Outward shift of the neighbours, defect formation energy, maximum shift of a host atom and density of states near the Fermi level of silicon vacancies in crystals that contain germanium

Below, 11 silicon vacancies in crystals that contain germanium are compared by their outward shift of the neighbours, defect formation energy, maximum shift of a host atom and density of states near the Fermi level. Every entry is a calculated result, obtained with PBEsol in GPAW.

| crystal | crystal structure | defect | mean outward shift of neighbours (Å) | defect formation energy (eV) | max. shift of a host atom (Å) | DOS within 0.4 eV of the Fermi level (states/eV per atom) |
|---|---|---|---|---|---|---|
| MoSiGe | Pnma | Si vacancy, cell of 23 atoms | 0.0 | 3.9 | 0.10 | 0.4 |
| NbWSi3Ge | Amm2 | Si vacancy (next to 3 Ge, 3 Nb, 2 Si and 2 W), cell of 35 atoms | 0.0 | 3.0 | 0.10 | 0.4 |
| Ti4Si3Ge | P2/m | Si vacancy (site 2 of 3), cell of 31 atoms | 0.0 | 2.4 | 0.10 | 0.7 |
| SiGeSn | P3m1 | Si vacancy (next to 4 Sn), cell of 23 atoms | −0.2 | 1.4 | 0.45 | 0.2 |
| Si4GeSnC4 | P3m1 | Si vacancy (site 3 of 4), cell of 29 atoms | 0.4 | 4.2 | 0.46 | 0.2 |
| Si5Ge2C | Pmm2 | Si vacancy (site 3 of 3), cell of 31 atoms | −0.2 | 2.3 | 0.50 | 0.2 |
| Si2GeC | P3m1 | Si vacancy (site 2 of 4), cell of 31 atoms | 0.1 | 0.3 | 0.51 | 0.2 |
| Si4Ge3C | Amm2 | Si vacancy (next to 2 C), cell of 31 atoms | 0.6 | 0.8 | 0.63 | 0.2 |
| Si3Ge3C | Cm | Si vacancy (site 6 of 6), cell of 27 atoms | −0.4 | 1.8 | 0.66 | 0.2 |
| SiGe | Iba2 | Si vacancy, cell of 31 atoms | −0.4 | 1.2 | 0.98 | 0.2 |
| Si3Ge2Sn | P3m1 | Si vacancy (next to 3 Si and 1 Sn), cell of 23 atoms | −0.5 | 1.1 | 2.02 | 0.3 |

- Where the maximum shift of a host atom is larger, the defect formation energy is mostly lower.
- The Si vacancy in Si4GeSnC4 and the Si vacancy in Ti4Si3Ge run against this tendency. The Si vacancy in Si4GeSnC4 has the larger maximum shift of a host atom (0.46 Å against 0.10 Å), yet its defect formation energy is higher (4.2 eV against 2.4 eV).
- The defect formation energy ranges from 0.3 eV for the Si vacancy in Si2GeC to 4.2 eV for the Si vacancy in Si4GeSnC4.

All defects are taken as neutral. The energies are given for atoms exchanged with the pure elements.